Formation energy and lattice parameter a of crystals of space group P3m1 that contain ruthenium

The table covers 11 crystals of space group P3m1 that contain ruthenium. Each row gives the formation energy and lattice parameter a as calculated with PBE in SIESTA.

```
crystal	formation energy (eV/atom)	a (Å)
Ni2Ir3Ru	0.05	2.71
RuW3N4	-0.13	2.92
Cu2AgRu	0.30	2.69
Ir3Ru7	-0.03	2.73
NiRu2Mo2Si4	-0.02	3.90
CuAgIrRu	0.19	2.74
AgIrRuMo	0.17	2.77
Al4Ni3Cu2Ru	-0.28	4.04
CrRuN2	-0.23	3.02
RuWN2	0.01	2.89
PtRhRu2	0.03	2.74
```

Al4Ni3Cu2Ru has the largest lattice parameter a in the table at 4.04 Å, and Cu2AgRu the smallest lattice parameter a at 2.69 Å. There is a tendency for the lattice parameter a to be smaller where the formation energy is higher. An exception to this is AgIrRuMo compared with Ir3Ru7. Its formation energy is higher (0.17 eV/atom against -0.03 eV/atom), and still its lattice parameter a (2.77 Å) is larger than that of Ir3Ru7 (2.73 Å). Of these crystals, 3 contain nickel. Their mean lattice parameter a is 3.55 Å, while the others have a mean of 2.81 Å.